# Calculated lattice parameter a and density for crystals with the hcp structure

The table lists lattice parameter a and density for 12 crystals with the hcp structure, all calculated with optB88-vdW in VASP 6.6.1.

```
crystal  a (Å)  density (g/cm³)
La        3.74             6.30
Y         3.62             4.62
Sb        3.47             7.25
Hf        3.19            13.41
Li        3.04             0.58
Ag        2.90            10.18
Ta        2.89            16.13
Nb        2.87             8.21
Pt        2.77            20.41
Pd        2.76            11.53
Cu        2.57             8.83
Be        2.27             1.88
```

La has the largest lattice parameter a, at 3.74 Å. Be has the smallest, at 2.27 Å. In this table the density and the lattice parameter a show no clear relation.